### Table of defect formation energy, maximum shift of a host atom, maximum gap near the Fermi level and outward shift of the neighbours for point defects in crystals that contain gallium

The table contains 8 point defects in crystals that contain gallium together with their defect formation energy, maximum shift of a host atom, maximum gap near the Fermi level and outward shift of the neighbours, which were calculated with PBEsol in VASP.

| crystal | crystal structure | defect | defect formation energy (eV) | max. shift of a host atom (Å) | max. gap near the Fermi level (eV) | mean outward shift of neighbours (Å) |
|---|---|---|---|---|---|---|
| Ga3SbAsP | Imm2 | P-on-Sb antisite, cell of 30 atoms | -0.7 | 0.211 | 0.34 | -0.2 |
| Ga3InP4 | R3m | Ga-on-P antisite (site 3 of 4), cell of 32 atoms | 2.2 | 0.086 | 0.35 | 0.1 |
| Al2GaIn3N6 | P3m1 | Ga-on-Al antisite (site 2 of 2), cell of 36 atoms | 1.6 | 0.053 | 0.55 | 0.1 |
| AlGaAsP | P3m1 | P-on-As antisite, cell of 36 atoms | -0.3 | 0.068 | 1.05 | -0.1 |
| GaAlP2 | R3m | P vacancy (next to 3 Al and 1 Ga), cell of 27 atoms | 4.0 | 0.248 | 1.07 | -0.2 |
| GaInO3 | R32 | In vacancy, cell of 39 atoms | 7.9 | 0.405 | 1.40 | 0.1 |
| ScAlGaInN4 | P2/m | Sc-on-In antisite, cell of 32 atoms | -4.6 | 0.066 | 1.93 | 0.0 |
| LaGaO3 | R-3c | Ga-on-La antisite, cell of 30 atoms | 6.0 | 0.558 | 2.17 | -0.4 |

The Ga-on-La antisite in LaGaO3 came out with the largest maximum shift of a host atom, 0.558 Å, and the Ga-on-Al antisite in Al2GaIn3N6 with the smallest maximum shift of a host atom, 0.053 Å. Crystals with a larger maximum shift of a host atom tended to have a higher defect formation energy as well. This did not hold for the P-on-Sb antisite in Ga3SbAsP and the Ga-on-Al antisite in Al2GaIn3N6. The maximum shift of a host atom of the P-on-Sb antisite in Ga3SbAsP was larger, 0.211 Å against 0.053 Å, yet its defect formation energy was lower, -0.7 eV against 1.6 eV. The mean maximum shift of a host atom was 0.109 Å for the 4 crystals that contain aluminium and 0.315 Å for the remaining ones.